Transverse speed of sound and elastic constant C11 computed for crystals of three elements

We calculate the transverse speed of sound and elastic constant C11 of 18 crystals of three elements with vdW-DF-C09 in SIESTA, and the following table reports the results.

```
crystal,transverse speed of sound (km/s),C11 (GPa)
LuGaO3 (cubic perovskite),3.5,361
SrGa2P2 (P6_3/mmc),3.2,126
Cs2HgTe (Heusler),1.2,26
LaScO3 (P-6m2),2.9,152
LiMg2Ag (Heusler),2.8,67
Cs2HgSe (Heusler),1.3,30
In4CuAg (I422),1.7,110
GaAlAs2 (R3m),3.0,131
YGaO3 (cubic perovskite),4.2,358
RbTlH2 (P4/mmm),1.4,58
Al2PN (R3m),4.5,181
Zn2AsI (R3m),1.7,92
Ge3Te2Se (P3m1),2.4,115
Cs2HgS (Heusler),1.3,30
ZrNF (half-Heusler),3.5,434
LiGaGe (half-Heusler),2.9,93
MgGeN2 (R-3m),5.4,439
Cs2BrF (P4/mbm),1.5,33
```

A higher elastic constant C11 tends to go with a higher transverse speed of sound in this table. One exception concerns In4CuAg and LiMg2Ag: In4CuAg has the higher elastic constant C11, 110 GPa compared with 67 GPa, but its transverse speed of sound, 1.7 km/s, is lower than the 2.8 km/s of LiMg2Ag. Among these crystals, MgGeN2 has the highest elastic constant C11, 439 GPa, and Cs2HgTe the lowest, 26 GPa.